## Ionisation energy, electron affinity and band gap of films with (11-20) faces

In this section we compare 12 films with (11-20) faces. With PBEsol+D3(BJ) in VASP 6.6.1, we calculate their ionisation energy, electron affinity and band gap, which the table lists. The crystal structures come from an earlier relaxation with PBEsol.

```
crystal            crystal structure             film  ionisation energy (eV)  electron affinity (eV)  band gap (eV)
K4TeSe(11-20)                   R-3m            8.3 Å                     3.8                    2.07           1.73
Al3InSb3As(11-20)                R3m            4.3 Å                     4.3                    3.46           0.83
GeSn(11-20)                     P3m1  6.5 Å, H-capped                     4.6                    3.75           0.89
InBAsP(11-20)                   P3m1            7.4 Å                     4.9                    4.18           0.70
In2AsN(11-20)                   P3m1            7.7 Å                     4.9                    4.55           0.38
AlBN2(11-20)                    P3m1            5.7 Å                     5.1                    2.79           2.34
Cd2AsBr(11-20)                  P3m1            8.9 Å                     5.2                    4.35           0.82
HgCdTe2(11-20)                  P3m1            9.2 Å                     5.2                    4.04           1.17
AgBiS2(11-20)                   R-3m            8.3 Å                     5.2                    3.50           1.72
ZnSiN2(11-20)                   P3m1            6.1 Å                     5.4                    4.11           1.32
Zn2TeS(11-20)                   P3m1            6.1 Å                     5.6                    3.53           2.10
MgZnSe2(11-20)                   R3m            6.1 Å                     5.8                    3.55           2.27
```

AlBN2(11-20) has the largest band gap in the table (2.34 eV), and In2AsN(11-20) has the smallest band gap (0.38 eV). Crystals with a larger band gap tend to have a smaller electron affinity. ZnSiN2(11-20) does not follow this trend. Its band gap is larger than that of Al3InSb3As(11-20) (1.32 eV against 0.83 eV), but its electron affinity is larger (4.11 eV against 3.46 eV). If we split the table, the 4 crystals that contain arsenic reach a mean band gap of 0.68 eV, and the rest reach 1.69 eV.